## Calculated defect formation energy and density of states near the Fermi level of point defects in crystals that contain tellurium

The following table gives calculated values for 13 point defects in crystals that contain tellurium. The defect formation energy and density of states near the Fermi level were computed with r2SCAN+D3(BJ), and all runs were performed with the unnamed plane-wave code.

| crystal | crystal structure | defect | defect formation energy (eV) | DOS within 0.4 eV of the Fermi level (states/eV per atom) |
|---|---|---|---|---|
| ZrHfTe2Se2 | P3m1 | Te-on-Zr antisite, cell of 24 atoms | 4.33 | 0.08 |
| Hf2TeSeS2 | P3m1 | Te interstitial, cell of 25 atoms | 2.83 | 0.14 |
| BiSb3Te6 | Cm | Sb vacancy (site 3 of 3), cell of 29 atoms | 1.21 | 0.20 |
| W2Te3Se | Pm | H interstitial, cell of 25 atoms | 0.72 | 0.26 |
| Hf2Te3S | C2/m | Hf vacancy (8-fold site), cell of 35 atoms | 5.32 | 0.28 |
| Hf5Te3Se7 | P3m1 | Te vacancy (site 3 of 3), cell of 44 atoms | 3.06 | 0.29 |
| Hf2TeSe2S | P3m1 | Hf interstitial, cell of 25 atoms | -0.86 | 0.29 |
| MoTe2 | P2_1/m | He interstitial, cell of 25 atoms | 0.68 | 0.30 |
| PtTe2 | CdI2 type | O interstitial, cell of 28 atoms | -0.08 | 0.31 |
| HfPtTe2Se2 | P3m1 | Te interstitial, cell of 25 atoms | 2.80 | 0.31 |
| HfTaTeSe3 | Pm | Te-on-Se antisite (site 4 of 6), cell of 24 atoms | 0.92 | 0.40 |
| NbWTe4 | – | Te vacancy (next to 1 Nb and 2 W), sheet, cell of 35 atoms | 2.28 | 0.45 |
| Zr3TiTe7Se | P3m1 | Ti-on-Te antisite (site 6 of 7), cell of 36 atoms | 3.77 | 0.57 |

The values of defect formation energy are bounded by those of the Hf vacancy in Hf2Te3S and the Hf interstitial in Hf2TeSe2S, at 5.32 eV and -0.86 eV respectively. A comparison of defect formation energy and density of states near the Fermi level across the table reveals no clear trend.

The defect energies are stated for neutral defects, with atoms exchanged with the pure elements.